Calculated distance to the site's neighbours and change in volume per atom of point defects in crystals that contain sulfur

Calculated values of distance to the site's neighbours and change in volume per atom for 15 point defects in crystals that contain sulfur are collected in the table. The calculations used r2SCAN+rVV10 in the unnamed code.

| crystal | crystal structure | defect | mean distance to neighbours (Å) | change in volume (%) |
|---|---|---|---|---|
| Pb3Se2S | Immm | Ga-doped, cell of 30 atoms | 2.9705 | -2.05 |
| WMoSe2S2 | P3m1 | Bi-doped, cell of 36 atoms | 2.8735 | 2.17 |
| TaWSe2S2 | P3m1 | Sb-doped, cell of 24 atoms | 2.7611 | 1.58 |
| WS2 | P6_3/mmc | 25% Br, +2.4% biaxial strain in the (0001) plane | 2.6978 | 4.08 |
| ZrHf2Se4S2 | Cm | As-doped, cell of 27 atoms | 2.6552 | -1.30 |
| GeS | Pnma | 12.5% Si | 2.6416 | -4.81 |
| PtS | P4_2/m | Sb-doped, cell of 32 atoms | 2.6266 | 3.09 |
| TaW3Se4S4 | P3m1 | Sc-doped, cell of 36 atoms | 2.6192 | 1.68 |
| TiS2 | I4_1/amd | Zr-doped, cell of 24 atoms | 2.5394 | 2.60 |
| Mo4Se3S5 | P3m1 | 5% As | 2.5315 | -0.24 |
| Hg3TeS2 | P3m1 | Zn-doped, cell of 24 atoms | 2.4647 | -2.10 |
| NbWSe3S | Pmm2 | V-doped, cell of 24 atoms | 2.4348 | -1.26 |
| Ga2S3 | P6_1 | Ge-doped, cell of 30 atoms | 2.4010 | 1.12 |
| Cu3AsS4 | Pmn2_1 | Ni-doped, cell of 32 atoms | 2.1757 | -0.49 |
| CuCSN | R3m | Al-doped, cell of 52 atoms | 1.7254 | 1.04 |

Looking at the distance to the site's neighbours alone, the range runs from 1.7254 Å for Al-doped CuCSN to 2.9705 Å for Ga-doped Pb3Se2S. In this table the distance to the site's neighbours and the change in volume per atom show no clear relation. As-doped ZrHf2Se4S2 and Sb-doped PtS have nearly the same distance to the site's neighbours, 2.6552 Å and 2.6266 Å, yet clearly different values of change in volume per atom: -1.30 % and 3.09 %. For the 7 crystals that contain selenium, the mean distance to the site's neighbours comes to 2.6923 Å. The other crystals give a mean of 2.4090 Å.